The 17 point defects in crystals that contain aluminium in the table below are compared by their change in volume per atom and distance to the site's neighbours. Every entry is a calculated value, obtained with PET-OMat-S as implemented in UPET 0.3.1.

| crystal | crystal structure | defect | change in volume (%) | mean distance to neighbours (Å) |
|---|---|---|---|---|
| AlAs | zinc blende | Te-doped, cell of 32 atoms | 1.63 | 2.71 |
| YAlO3 | R32 | 8.33% N | 1.23 | 2.12 |
| Al2PN | P3m1 | Mg-doped, +1% biaxial strain in the (0001) plane, cell of 36 atoms | 1.18 | 2.03 |
| AlGa2As3 | Cm | 4.17% S | −0.18 | 2.52 |
| Al3Ga2InP6 | Cm | Si-doped, cell of 36 atoms | −0.75 | 2.29 |
| Al4Sb3As | I-42m | 25% Pb | 9.83 | 2.98 |
| LiAl2Pd | Heusler | 25% Ni | −2.70 | 2.55 |
| AlNi | Cmmm | 25% Mn, +1.6% biaxial strain in the (110) plane | 0.32 | 2.51 |
| Al7Sb3As4 | R3m | Te-doped, cell of 42 atoms | 0.15 | 2.73 |
| SrAl4 | I4/mmm | Ca-doped, cell of 25 atoms | −0.95 | 3.48 |
| TiAl6Mo | C2/m | V-doped, cell of 48 atoms | −0.17 | 2.78 |
| Al2Cu | I4/mcm | 12.5% Ir | 1.19 | 2.57 |
| Al2In4SbAs5 | Cm | Ge-doped, cell of 24 atoms | 1.22 | 2.62 |
| AlFe2O4 | spinel | Zn-doped, cell of 28 atoms | 2.84 | 1.99 |
| Sc3Al2N5 | I4/mmm | 20% O | 2.62 | 2.24 |
| Al3AsP2 | P3m1 | Ge-doped, cell of 24 atoms | 0.39 | 2.47 |
| Al2GaN3 | Cm | Zn-doped, cell of 36 atoms | 0.66 | 2.03 |

No consistent connection between change in volume per atom and distance to the site's neighbours can be read from these values. The spread in distance to the site's neighbours is bounded by Zn-doped AlFe2O4, at 1.99 Å, and Ca-doped SrAl4, at 3.48 Å.